This table gives the band gap and volume per atom of 8 crystals of space group P3m1. The values are results of calculations with PBEsol+D3(BJ) in GPAW. The mean atomic mass in the table was not computed. It is fixed by the chemical formula.

```
crystal   band gap (eV)  volume per atom (Å³)  mean atomic mass (u)
GaB2As3           0.000                  16.1                    53
AlGaSbAs          0.369                  25.0                    73
Ca2SbI            1.462                  35.9                    82
Zn3HgSe4          0.298                  23.1                    89
ZnPbAsP           0.000                  23.8                    95
Ga2InSb3          0.000                  29.5                   103
Cd3Te2Se          0.307                  30.7                   112
Ba2SbI            1.341                  48.0                   131
```

Crystals with a larger volume per atom tend to have a larger band gap as well. The rule is not strict. Compare Ga2InSb3 and Zn3HgSe4. The volume per atom of Ga2InSb3 is larger, at 29.5 Å³ against 23.1 Å³. Yet its band gap is smaller: 0.000 eV against 0.298 eV. On average, the band gap is 0.793 eV for the 4 crystals that contain antimony, and 0.151 eV for the rest.